Calculated values of net spin moment per atom, mean nearest-neighbour distance and band gap for crystals that contain chlorine

The following table contains the calculated net spin moment per atom, mean nearest-neighbour distance and band gap for 7 crystals that contain chlorine. All values were obtained with PBEsol in Quantum ESPRESSO.

| crystal | net moment per atom (μB) | mean nearest-neighbour distance (Å) | band gap (eV) |
|---|---|---|---|
| Mn3NCl3 (Pm-3m) | 2.0 | 2.41 | 0.00 |
| MgCrPCl (Pmm2) | 1.0 | 2.41 | 0.00 |
| Na2MnCl4 (Pbam) | 0.7 | 2.58 | 1.87 |
| MnNiCl4 (P4/nbm) | 0.5 | 2.30 | 0.00 |
| CsNiCl3 (P6_3/mmc) | 0.4 | 2.61 | 0.87 |
| CaNiCl5 (C2/c) | 0.0 | 2.31 | 0.00 |
| CrCl2 (Pnn2) | 0.0 | 2.34 | 0.75 |

When the crystals were compared pairwise, the one with the larger band gap usually also had the larger mean nearest-neighbour distance. The trend was broken by CrCl2 and Mn3NCl3: although the band gap was larger for CrCl2 (0.75 eV) than for Mn3NCl3 (0.00 eV), the mean nearest-neighbour distance of CrCl2 was smaller, at 2.34 Å against 2.41 Å. The mean nearest-neighbour distance ranged from 2.30 Å for MnNiCl4 to 2.61 Å for CsNiCl3.